**The mean nearest-neighbour distance and density of crystals that contain arsenic**

The table below holds the mean nearest-neighbour distance and density of 17 crystals that contain arsenic, obtained from PBE calculations performed in CP2K 2026.2. The mean atomic mass is not a calculated result but follows from the chemical formula.

```
crystal	structure	mean atomic mass (u)	mean nearest-neighbour distance (Å)	density (g/cm³)
Al4As2PN	R3m	37.84	2.2397	3.2
In3SbAsN	Cm	92.52	2.4087	5.8
AlGa7As6P2	R3	64.16	2.4232	5.0
CoAgSi2As2	R3m	62.14	2.4481	6.0
Ga4SbAs2P	P-42m	72.68	2.4831	4.9
Ga4SbAs3	P3m1	78.18	2.5248	5.1
Li3As	P6/mmm	23.94	2.5338	1.8
Ga2In3SbAsP3	Pm	77.35	2.5406	4.8
TaNbAsP	Pmn2_1	94.94	2.5608	9.4
AlIn2As3	P3m1	80.23	2.5785	4.8
GaIn3As4	P-43m	89.23	2.5888	5.2
Tl3AsSeS2	Cm	118.74	2.6345	6.5
Al2Ga3Sb4As	Imm2	82.51	2.6463	4.7
BaCr2As2	I4/mmm	78.23	2.6996	5.7
K4NiPdAs4	C2/m	62.12	2.7810	3.6
NaMgAs	P4/nmm	40.74	2.8180	2.8
MgSn5As4	P-42m	91.75	2.8936	4.9
```

At the extremes of mean nearest-neighbour distance lie MgSn5As4, with 2.8936 Å, and Al4As2PN, with 2.2397 Å. The mean nearest-neighbour distance and the mean atomic mass show no clear relation in this table. A nearly equal mean nearest-neighbour distance does not imply a similar mean atomic mass: Ga4SbAs3 and Li3As show 2.5248 Å and 2.5338 Å, but 78.18 u and 23.94 u.